Crystals that contain phosphorus: calculated longitudinal speed of sound and density

The table lists the longitudinal speed of sound and density of 8 crystals that contain phosphorus. All values were calculated with r2SCAN+SOC in the unnamed plane-wave code.

```
crystal          longitudinal speed of sound (km/s)  density (g/cm³)
Ga4PN3 (P-43m)                                7.052            5.466
Ga7Sb3P4 (R3)                                 5.173            4.925
In4SbAsP2 (R3m)                               4.262            5.199
Sr3BiP (Pm-3m)                                3.809            4.366
Ga4SbAsP2 (R3m)                               5.208            4.870
Al4PN3 (P-43m)                                9.878            2.981
Al4SbAsP2 (R3m)                               6.373            3.284
In4PN3 (P-43m)                                5.290            6.199
```

Of the crystals listed, In4PN3 has the highest density, at 6.199 g/cm³. The lowest density belongs to Al4PN3, at 2.981 g/cm³. No systematic trend links the longitudinal speed of sound to the density in this set. In the series Al4SbAsP2 3.284 g/cm³, Ga4SbAsP2 4.870 g/cm³, In4SbAsP2 5.199 g/cm³, one element moves down a group while the rest stays fixed. The density rises at every step.